Work function and density of states near the Fermi level of films that contain platinum

Below are work function and density of states near the Fermi level of 18 films that contain platinum. All values were calculated with LDA in Quantum ESPRESSO. Before these calculations, each structure was relaxed with PBEsol.

```json
[
  {"crystal": "NiPtSi2(110)", "crystal structure": "P4mm", "film": "4.6 Å", "work function (eV)": 5.21, "DOS within 0.2 eV of the Fermi level (states/eV per atom)": 0.2},
  {"crystal": "PtTeSe(11-20)", "crystal structure": "P3m1", "film": "9.8 Å", "work function (eV)": 4.99, "DOS within 0.2 eV of the Fermi level (states/eV per atom)": 0.3},
  {"crystal": "AlPt(001)", "crystal structure": "–", "film": "7 Å, Al at the surface", "work function (eV)": 4.82, "DOS within 0.2 eV of the Fermi level (states/eV per atom)": 0.3},
  {"crystal": "Ni3PtSi4(001)", "crystal structure": "–", "film": "11 Å, Pt at the surface", "work function (eV)": 4.83, "DOS within 0.2 eV of the Fermi level (states/eV per atom)": 0.3},
  {"crystal": "Ni2PtIrSi4(010)", "crystal structure": "–", "film": "12 Å, Ir at the surface", "work function (eV)": 5.09, "DOS within 0.2 eV of the Fermi level (states/eV per atom)": 0.4},
  {"crystal": "Sr2CdPt2(100)", "crystal structure": "Immm", "film": "4.5 Å", "work function (eV)": 3.36, "DOS within 0.2 eV of the Fermi level (states/eV per atom)": 0.4},
  {"crystal": "In2Pt(111)", "crystal structure": "–", "film": "15 Å, In at the surface", "work function (eV)": 4.37, "DOS within 0.2 eV of the Fermi level (states/eV per atom)": 0.4},
  {"crystal": "PtIrSi2(010)", "crystal structure": "P2_1/m", "film": "7.1 Å", "work function (eV)": 5.11, "DOS within 0.2 eV of the Fermi level (states/eV per atom)": 0.4},
  {"crystal": "In3Pt2Sn(111)", "crystal structure": "–", "film": "15 Å, Sn at the surface", "work function (eV)": 4.55, "DOS within 0.2 eV of the Fermi level (states/eV per atom)": 0.5},
  {"crystal": "PtGe(001)", "crystal structure": "Pnma", "film": "9.1 Å", "work function (eV)": 4.96, "DOS within 0.2 eV of the Fermi level (states/eV per atom)": 0.5},
  {"crystal": "Ni5Pt2W3(110)", "crystal structure": "–", "film": "9 Å, Pt at the surface", "work function (eV)": 5.35, "DOS within 0.2 eV of the Fermi level (states/eV per atom)": 1.0},
  {"crystal": "VNiPt(001)", "crystal structure": "–", "film": "8 Å, Pt at the surface", "work function (eV)": 5.50, "DOS within 0.2 eV of the Fermi level (states/eV per atom)": 1.1},
  {"crystal": "NbPt2(001)", "crystal structure": "Immm", "film": "8.5 Å", "work function (eV)": 5.55, "DOS within 0.2 eV of the Fermi level (states/eV per atom)": 1.1},
  {"crystal": "FePt(110)", "crystal structure": "–", "film": "8 Å, Fe at the surface", "work function (eV)": 5.32, "DOS within 0.2 eV of the Fermi level (states/eV per atom)": 1.2},
  {"crystal": "Zr4ZnPt(100)", "crystal structure": "–", "film": "11 Å, Zr at the surface", "work function (eV)": 4.06, "DOS within 0.2 eV of the Fermi level (states/eV per atom)": 1.2},
  {"crystal": "AlCo2Pt(100)", "crystal structure": "I4/mmm", "film": "9.1 Å", "work function (eV)": 5.02, "DOS within 0.2 eV of the Fermi level (states/eV per atom)": 1.2},
  {"crystal": "Zr3TaZnPt(100)", "crystal structure": "–", "film": "11 Å, Ta at the surface", "work function (eV)": 3.94, "DOS within 0.2 eV of the Fermi level (states/eV per atom)": 1.2},
  {"crystal": "Ni3Cu2Pt(11-20)", "crystal structure": "–", "film": "7 Å, Pt at the surface", "work function (eV)": 5.38, "DOS within 0.2 eV of the Fermi level (states/eV per atom)": 1.4}
]
```

Here the density of states near the Fermi level says little about the work function. Of all crystals here, NbPt2(001) has the largest work function and Sr2CdPt2(100) the smallest. Split by whether they contain nickel, the crystals give mean work function values of 5.23 eV (6 crystals) and 4.67 eV (the rest).